The maximum zone-centre phonon frequency without LO shift, volume per atom and minimum optical phonon frequency shown here for 10 crystals of space group P-6m2 that contain sulfur come from LDA calculations run in CP2K 2026.2. No calculation is involved in the mean atomic mass, which is taken from the formula.

| crystal | max. phonon at Γ, no LO shift (cm⁻¹) | mean atomic mass (u) | volume per atom (Å³) | min. optical phonon at Γ (cm⁻¹) |
|---|---|---|---|---|
| CrMoS4 | 514.32 | 46 | 16.034 | 39.67 |
| TiMoS4 | 449.23 | 45 | 17.249 | 32.67 |
| MoSeS | 463.82 | 69 | 18.244 | 32.25 |
| ZrMoS4 | 427.79 | 53 | 18.722 | 26.02 |
| MoSnS4 | 432.68 | 57 | 18.763 | 38.29 |
| CdSiS2 | 425.75 | 51 | 20.829 | 41.22 |
| Y2GaInS6 | 369.05 | 55 | 22.626 | -158.30 |
| GaInS2 | 343.47 | 62 | 22.837 | 20.73 |
| InS | 299.13 | 73 | 24.974 | 23.79 |
| In2SeS | 282.31 | 85 | 26.641 | 18.66 |

As a rule, a larger volume per atom goes with a lower maximum zone-centre phonon frequency without LO shift in this table, though not in every case. Not every pair follows this. For MoSeS, the volume per atom is larger than for TiMoS4 (18.244 Å³ against 17.249 Å³), but the maximum zone-centre phonon frequency without LO shift is higher (463.82 cm⁻¹ against 449.23 cm⁻¹). Of the crystals in the table, 4 contain indium. Their mean volume per atom is 24.270 Å³, while the remaining ones average 18.307 Å³.

As is usual for phonon tables, imaginary frequencies appear with a negative sign. A structure with such a frequency is not stable in this form.